### Overview of mean nearest-neighbour distance, formation energy and density in crystals that contain silver

The values of mean nearest-neighbour distance, formation energy and density shown here for 15 crystals that contain silver come from PBE+D4 calculations carried out in CP2K. No calculation is needed for the mean atomic mass, which is fixed by the chemical formula.

```
crystal	mean nearest-neighbour distance (Å)	formation energy (eV/atom)	density (g/cm³)	mean atomic mass (u)
LiAgH3 (R3c)	1.8975	0.02	4.217	23.57
AlGaAg2O4 (Pc)	1.9287	-1.56	5.906	47.06
CaAgO2 (Cmme)	2.2307	-1.61	5.559	44.99
AgP2 (P2_1/c)	2.2882	-0.04	5.113	56.61
AgBiO2 (P4mm)	2.3110	-0.63	9.544	87.21
Cs2NaAgF6 (Fm-3m)	2.3658	-2.12	4.667	51.07
CsAgO (I4/mmm)	2.3867	-0.72	5.144	85.59
Cs2KAgF6 (Fm-3m)	2.4017	-2.12	4.284	52.68
Cs2RbAgF6 (Fm-3m)	2.4238	-2.10	4.393	57.31
Al2CuAg (Pmm2)	2.6485	-0.05	6.350	56.34
Al4Ag (I4/mmm)	2.8112	-0.01	4.474	43.16
KAg3Cl4 (Pm-3m)	2.8574	-0.87	4.489	63.06
Rb3K3Ag2O2 (P4mm)	2.9359	-0.48	3.102	62.14
Rb3K3Ag2O2 (Pmmm)	2.9436	-0.48	3.105	62.14
Rb3K3Ag2O2 (P-4m2)	2.9513	-0.48	3.100	62.14
```

Knowing the formation energy of a crystal in this table tells one little about its density. Averaged over the 3 entries that contain fluorine, the formation energy comes to -2.11 eV/atom, against -0.58 eV/atom for the remaining crystals.